This table covers 9 crystals of space group Immm that contain palladium. For each, it gives the density, formation energy and lattice parameter a, calculated with PET-OMat-S in UPET.

```
crystal       density (g/cm³)  formation energy (eV/atom)  a (Å)
Ni4PdSi10                4.95                     −0.3139  3.872
Co2NiPd2Si10             5.25                     −0.3424  3.848
CoPd2Si6                 5.44                     −0.2973  3.861
NiCuPd2Sn2               9.45                     −0.2688  3.779
Ni6Pd                    9.47                      0.0231  2.561
Co2Pd                    9.91                      0.0607  2.638
Ni2Pd                    9.99                      0.0304  2.647
Pd2Pt4Si2Ge             12.81                     −0.6129  3.956
Pd2Pt                   14.72                     −0.0340  2.784
```

Pd2Pt4Si2Ge has the largest lattice parameter a, 3.956 Å. Ni6Pd has the smallest lattice parameter a, 2.561 Å. Formation energy and lattice parameter a mostly run in opposite directions. A higher formation energy usually comes with a smaller lattice parameter a.

An exception is Ni4PdSi10. Its formation energy of −0.3139 eV/atom is higher than the −0.3424 eV/atom of Co2NiPd2Si10. Its lattice parameter a of 3.872 Å is larger than the 3.848 Å of Co2NiPd2Si10. The mean lattice parameter a is 3.884 Å among the 4 crystals that contain silicon and 2.882 Å among the remaining ones.